### Table of point defects in crystals that contain nitrogen with maximum atomic spin moment and maximum gap near the Fermi level

For 8 point defects in crystals that contain nitrogen I calculated the maximum atomic spin moment and maximum gap near the Fermi level with PBEsol, using the unnamed plane-wave code, and collected the results in the table below.

<table>
<tr><th>crystal</th><th>crystal structure</th><th>defect</th><th>max. spin moment of an atom (μB)</th><th>max. gap near the Fermi level (eV)</th></tr>
<tr><td>Mg2SiGeN4</td><td>Pc</td><td>Ga-doped, cell of 32 atoms</td><td>0.127</td><td>3.2</td></tr>
<tr><td>Y2C3N6</td><td>C2/m</td><td>Ge-doped, cell of 33 atoms</td><td>0.083</td><td>2.5</td></tr>
<tr><td>MgGeN2</td><td>Pna2_1</td><td>In-doped, cell of 32 atoms</td><td>0.133</td><td>2.3</td></tr>
<tr><td>SiN2</td><td>Pa-3</td><td>Bi-doped, cell of 48 atoms</td><td>0.141</td><td>1.9</td></tr>
<tr><td>MgCN2</td><td>R-3m</td><td>close pair of Ge dopants, cell of 64 atoms</td><td>0.205</td><td>1.7</td></tr>
<tr><td>Sc2InN3</td><td>P-3m1</td><td>In vacancy, cell of 47 atoms</td><td>0.114</td><td>0.9</td></tr>
<tr><td>Ge3N4</td><td>P6_3/m</td><td>4.17% Ni</td><td>1.709</td><td>0.8</td></tr>
<tr><td>Al2GaInN4</td><td>P-42m</td><td>N interstitial, cell of 65 atoms</td><td>0.209</td><td>0.7</td></tr>
</table>

As a rough rule, crystals with a larger maximum atomic spin moment here tend to have a smaller maximum gap near the Fermi level, though not in every case. In-doped MgGeN2 and the In vacancy in Sc2InN3 go against the trend. The maximum atomic spin moment is larger for In-doped MgGeN2 (0.133 μB versus 0.114 μB), but the maximum gap near the Fermi level of In-doped MgGeN2 (2.3 eV) is larger than that of the In vacancy in Sc2InN3 (0.9 eV). The 3 crystals that contain magnesium have a mean maximum gap near the Fermi level of 2.4 eV, and the rest have a mean of 1.4 eV.